**Mean nearest-neighbour distance, density and formation energy computed for crystals that contain zinc**

Using GPAW 26.7.0 at the PBE level, we obtain the mean nearest-neighbour distance, density and formation energy for 9 crystals that contain zinc. The table below summarizes them. The column of mean atomic masses follows from the formulas and owes nothing to the calculations.

| crystal | structure | mean nearest-neighbour distance (Å) | density (g/cm³) | mean atomic mass (u) | formation energy (eV/atom) |
|---|---|---|---|---|---|
| MgZn2S3 | P3m1 | 2.3790 | 3.29 | 41.9 | -1.018 |
| CaZnO2 | P3m1 | 2.0542 | 3.78 | 34.4 | -2.028 |
| MgZnBr4 | Cmmm | 2.5999 | 4.11 | 68.2 | -1.188 |
| SrZrZn4Si4 | P4mm | 2.5788 | 5.11 | 55.3 | -0.118 |
| ZnTe | zinc blende | 2.6704 | 5.47 | 96.5 | -0.469 |
| Zn5Sb | R32 | 2.6616 | 6.30 | 74.8 | 0.095 |
| Zn3Bi2 | Pn-3m | 2.8510 | 7.15 | 122.8 | 0.250 |
| La2Zn17 | R-3m | 2.6652 | 7.23 | 73.1 | -0.259 |
| ZnPdIr2B2 | Cc | 2.1860 | 12.76 | 96.3 | -0.287 |

Among these crystals, Zn3Bi2 has the largest mean nearest-neighbour distance, 2.8510 Å, and CaZnO2 the smallest, 2.0542 Å. On the whole, the mean nearest-neighbour distance grows with the mean atomic mass, although the trend admits exceptions. ZnPdIr2B2 and MgZnBr4 depart from the trend. With a mean atomic mass of 96.3 u, ZnPdIr2B2 exceeds MgZnBr4 (68.2 u), yet the mean nearest-neighbour distance of ZnPdIr2B2, 2.1860 Å, is smaller than that of MgZnBr4, 2.5999 Å.